r2SCAN calculations with the unnamed code were performed for 6 point defects in crystals that contain gallium, and the resulting distance to the site's neighbours, maximum atomic spin moment and gap between filled and empty levels are given in the table.

<table>
<tr><th>crystal</th><th>crystal structure</th><th>defect</th><th>mean distance to neighbours (Å)</th><th>max. spin moment of an atom (μB)</th><th>gap between filled and empty levels (eV)</th></tr>
<tr><td>GaN</td><td>zinc blende</td><td>12.5% Cr</td><td>1.95</td><td>2.51</td><td>0.00</td></tr>
<tr><td>Al2GaN3</td><td>P3m1</td><td>Cd-doped, cell of 48 atoms</td><td>2.15</td><td>0.22</td><td>0.00</td></tr>
<tr><td>AlGa7N8</td><td>Cm</td><td>Si-doped, cell of 48 atoms</td><td>2.25</td><td>0.17</td><td>0.42</td></tr>
<tr><td>GaS</td><td>–</td><td>Pb-doped, sheet, cell of 36 atoms</td><td>2.72</td><td>0.13</td><td>0.44</td></tr>
<tr><td>LuAlGa2O6</td><td>R3</td><td>Zn-doped, cell of 40 atoms</td><td>2.05</td><td>0.11</td><td>0.00</td></tr>
<tr><td>GaInS2</td><td>–</td><td>Pb-doped, sheet, cell of 36 atoms</td><td>2.82</td><td>0.10</td><td>0.30</td></tr>
</table>

As a general tendency, crystals whose gap between filled and empty levels is larger also have a larger distance to the site's neighbours. An exception is provided by Si-doped AlGa7N8 and Pb-doped GaInS2: Si-doped AlGa7N8 has the larger gap between filled and empty levels (0.42 eV against 0.30 eV), yet its distance to the site's neighbours is smaller (2.25 Å against 2.82 Å).